## Calculated maximum atomic spin moments of crystals that contain niobium

Using VASP at the r2SCAN level, we calculated the maximum atomic spin moments of 14 crystals that contain niobium. The table summarizes the results. Prior relaxation of the structures used PBEsol. The column of mean atomic mass is derived from the formula alone.

| crystal | mean atomic mass (u) | max. spin moment of an atom (μB) |
|---|---|---|
| Nb7Fe6 (R-3m) | 75.8 | 2.0 |
| TaNbCr2O8 (Imm2) | 42.2 | 2.8 |
| NbVO4 (Cm) | 34.6 | 1.8 |
| HfNbCrN3 (P3m1) | 60.9 | 2.5 |
| NbCo2 (P6_3/mmc) | 70.3 | 1.6 |
| Li2Nb3MnO8 (R3m) | 34.0 | 4.2 |
| Nb3VO8 (C222) | 38.1 | 1.4 |
| Ti2Nb3CrN6 (P3m1) | 42.5 | 2.6 |
| NbVIr2O8 (Pm) | 54.7 | 1.4 |
| NbMnP (Pnma) | 59.6 | 1.9 |
| Nb2VMoO8 (Pm) | 38.4 | 1.6 |
| Ba2NbRuO6 (P4/mmm) | 56.5 | 0.9 |
| Nb2MnB2 (P4/mbm) | 52.5 | 1.0 |
| YNbFe4 (F-43m) | 67.5 | 2.3 |

The maximum atomic spin moment varies without a discernible dependence on the mean atomic mass. NbVO4 and Li2Nb3MnO8 have nearly the same mean atomic mass (34.6 u and 34.0 u) but clearly different maximum atomic spin moments (1.8 μB and 4.2 μB).